The table below lists the density, electronic permittivity, static permittivity and minimum direct gap of 9 crystals that contain tellurium, all calculated with r2SCAN+D3(BJ)-ATM in the unnamed code.

```
crystal       structure  density (g/cm³)  electronic relative permittivity  static relative permittivity  minimum direct gap (eV)
MgTe           wurtzite            3.785                             4.960                             7                    3.235
Mg3ZnTe4          P-43m            4.208                             5.570                             8                    2.462
CaTe          rock salt            4.365                             5.937                            11                    3.037
BaSrTe2            R-3m            4.966                             5.394                            11                    2.546
ZnTe        zinc blende            5.689                             7.832                            10                    1.861
TeSeO6              R-3            6.065                             5.332                            17                    1.690
TaCuAg2Te4        P-42m            6.724                             7.304                             8                    1.790
MoTeSe              R3m            7.252                            14.462                            15                    1.372
WTeSe            P6_3mc            9.344                            13.155                            14                    1.388
```

There is a general tendency for the density to be higher where the electronic permittivity is higher, with some exceptions. It doesn't hold for CaTe and TeSeO6. With 5.937 against 5.332, CaTe has the higher electronic permittivity of the two, yet its density (4.365 g/cm³) is lower than that of TeSeO6 (6.065 g/cm³). Of all the crystals listed, MoTeSe has the highest electronic permittivity and MgTe the lowest electronic permittivity: 14.462 and 4.960, respectively.